In the table, calculated values of the onset of strong absorption, extinction coefficient at 193 nm and extinction coefficient at 589 nm are given for 10 crystals that contain sulfur. The calculations were performed with VASP 6.6.1 at the TASK level. Prior to these calculations, the structures were relaxed with r2SCAN.

```
crystal              structure  onset of absorption above 10 per μm (eV)  extinction coefficient at 193 nm  extinction coefficient at 589 nm
TiPbS3        cubic perovskite                                     1.191                             2.064                              2.46
Cu2HgGeTe2S2              Fmm2                                     1.551                             1.542                              1.16
Cu2HgGeS4                I-42m                                     1.914                             1.358                              0.75
CuSiBiS                    R3m                                     2.000                             1.859                              0.63
ZnCu2GeS4                  I-4                                     2.110                             1.152                              0.45
CuSiAsS                    R3m                                     2.382                             1.722                              0.39
Mg2Zn3TeS4                 R3m                                     4.743                             1.137                              0.00
Ga2S3                       Cc                                     4.372                             1.315                              0.00
LaSO                      Cmce                                     4.306                             0.766                              0.00
In2S3                       Cc                                     3.829                             1.317                              0.00
```

A higher extinction coefficient at 589 nm is, in most cases, accompanied by a lower onset of strong absorption.